The following minimum direct gaps of 8 crystals of four elements were calculated with FLEUR at the LDA level. The geometries were relaxed with PBEsol prior to these calculations. Unlike the other columns, the mean atomic mass follows directly from the formula.

| crystal | minimum direct gap (eV) | mean atomic mass (u) |
|---|---|---|
| TiAl2PbO6 (P4/mmm) | 0.98 | 40.50 |
| NaLaTi2O6 (Fm-3m) | 1.74 | 35.36 |
| SrTi2PbO6 (I-42m) | 1.95 | 48.65 |
| ZrSnPb2O6 (I4/m) | 2.36 | 72.03 |
| Ca2TiSnO6 (Fm-3m) | 3.17 | 34.27 |
| SrLaGaO4 (I4mm) | 3.46 | 51.46 |
| BaHf2PbO6 (P4/mmm) | 3.48 | 79.75 |
| RbKMg2F6 (P4/mmm) | 7.24 | 28.72 |

The table gives no sign of a systematic relation between minimum direct gap and mean atomic mass. With minimum direct gaps of 3.46 eV and 3.48 eV, SrLaGaO4 and BaHf2PbO6 are almost alike in minimum direct gap, yet their mean atomic masses differ clearly: 51.46 u against 79.75 u. Averaged over the 4 crystals that contain titanium, the minimum direct gap is 1.96 eV, compared with 4.13 eV for the rest. RbKMg2F6 has the largest minimum direct gap in the table (7.24 eV), and TiAl2PbO6 has the smallest minimum direct gap (0.98 eV).